# Calculated formation energy and lattice parameter a for crystals of the CdI2 type

This table reports calculated formation energy and lattice parameter a for 16 crystals of the CdI2 type. The calculations used MACE-MPA-0 in MACE. The mean atomic mass requires no calculation, since it is fixed by the chemical formula.

<table>
<tr><th>crystal</th><th>formation energy (eV/atom)</th><th>mean atomic mass (u)</th><th>a (Å)</th></tr>
<tr><td>MgSi2</td><td>0.1047</td><td>26.82</td><td>3.708</td></tr>
<tr><td>Ti2O</td><td>-1.8900</td><td>37.24</td><td>2.959</td></tr>
<tr><td>RuMo2</td><td>0.1659</td><td>97.66</td><td>4.399</td></tr>
<tr><td>CoGe2</td><td>0.0580</td><td>68.06</td><td>3.059</td></tr>
<tr><td>RhRu2</td><td>0.0741</td><td>101.68</td><td>2.712</td></tr>
<tr><td>FeNi2</td><td>-0.0239</td><td>57.74</td><td>2.508</td></tr>
<tr><td>Al2Ni</td><td>-0.3087</td><td>37.55</td><td>2.830</td></tr>
<tr><td>Rh2Ir</td><td>-0.0090</td><td>132.68</td><td>2.718</td></tr>
<tr><td>VCo2</td><td>0.0671</td><td>56.27</td><td>2.556</td></tr>
<tr><td>CaSi2</td><td>-0.3770</td><td>32.08</td><td>3.881</td></tr>
<tr><td>BaSi2</td><td>-0.3450</td><td>64.50</td><td>4.117</td></tr>
<tr><td>Cr2C</td><td>-0.0916</td><td>38.67</td><td>2.796</td></tr>
<tr><td>TiW2</td><td>-0.0805</td><td>138.52</td><td>4.489</td></tr>
<tr><td>RhIr2</td><td>-0.0095</td><td>162.45</td><td>2.724</td></tr>
<tr><td>SrSi2</td><td>-0.3738</td><td>47.93</td><td>3.999</td></tr>
<tr><td>NbW2</td><td>0.3971</td><td>153.53</td><td>3.054</td></tr>
</table>

In this set, lattice parameter a and formation energy do not appear to be related in any clear way. The lattice parameter a ranges from 2.508 Å for FeNi2 to 4.489 Å for TiW2.